**Crystals that contain oxygen compared by band gap and formation energy**

For this comparison I took 7 crystals that contain oxygen and calculated their band gap and formation energy with PBE, using Quantum ESPRESSO 7.5. The mean atomic mass is not a result of the calculations. I read it off the formula.

\begin{tabular}{lrrrr}
\hline
crystal & structure & mean atomic mass (u) & band gap (eV) & formation energy (eV/atom) \\
\hline
KAg2AuO2 & Imm2 & 80.6 & 0.0 & -0.1959 \\
Na2La2Sb2O & Imm2 & 83.3 & 0.0 & -1.3998 \\
LiCuPO4 & R-3 & 23.6 & 0.0 & -1.6996 \\
MgMoH2O5 & P-1 & 22.5 & 4.0 & -1.9049 \\
LaHO & P4/nmm & 52.0 & 2.4 & -2.2123 \\
SiO2 & C2 & 20.0 & 5.7 & -2.7641 \\
Zr2HfGeO8 & Cm & 46.8 & 3.4 & -2.9125 \\
\hline
\end{tabular}

Crystals with a larger band gap mostly turn out to have a lower formation energy. MgMoH2O5 and LaHO break the pattern. With 4.0 eV, MgMoH2O5 has the larger band gap (against 2.4 eV for LaHO), while its formation energy of -1.9049 eV/atom is higher than the -2.2123 eV/atom of LaHO.